## Gap between filled and empty levels and maximum atomic spin moment of molybdenum-doped crystals

For 12 molybdenum-doped crystals the gap between filled and empty levels and maximum atomic spin moment were computed with r2SCAN+rVV10, using the unnamed plane-wave code, and the results are listed below.

```
crystal    crystal structure                      defect  gap between filled and empty levels (eV)  max. spin moment of an atom (μB)
SnS2                  P6_3mc  Mo-doped, cell of 24 atoms                                      0.07                               1.4
LaAlO3                  R-3c  Mo-doped, cell of 40 atoms                                      1.91                               1.7
SiC                   P6_3mc  Mo-doped, cell of 48 atoms                                      0.47                               1.1
Cu2ZnSnS4                I-4  Mo-doped, cell of 40 atoms                                      0.62                               1.3
Si                      Cmcm  Mo-doped, cell of 36 atoms                                      0.44                               1.4
InSe                P6_3/mmc  Mo-doped, cell of 32 atoms                                      0.00                               1.7
Y3TaO7                  Cmcm  Mo-doped, cell of 44 atoms                                      0.74                               0.6
Al2GaInO6                 R3  Mo-doped, cell of 40 atoms                                      1.01                               1.6
GeBi2Te4                R-3m  Mo-doped, cell of 28 atoms                                      0.62                               2.4
ZrS2               CdI2 type  Mo-doped, cell of 27 atoms                                      0.00                               1.5
ZnSnP2                 I-42d  Mo-doped, cell of 40 atoms                                      0.80                               1.2
In2O3                   R-3c  Mo-doped, cell of 40 atoms                                      0.00                               1.6
```

Of all the entries, Mo-doped GeBi2Te4 comes out with the largest maximum atomic spin moment (2.4 μB) and Mo-doped Y3TaO7 with the smallest (0.6 μB). I could not see any consistent connection between the gaps between filled and empty levels and the maximum atomic spin moments in this set.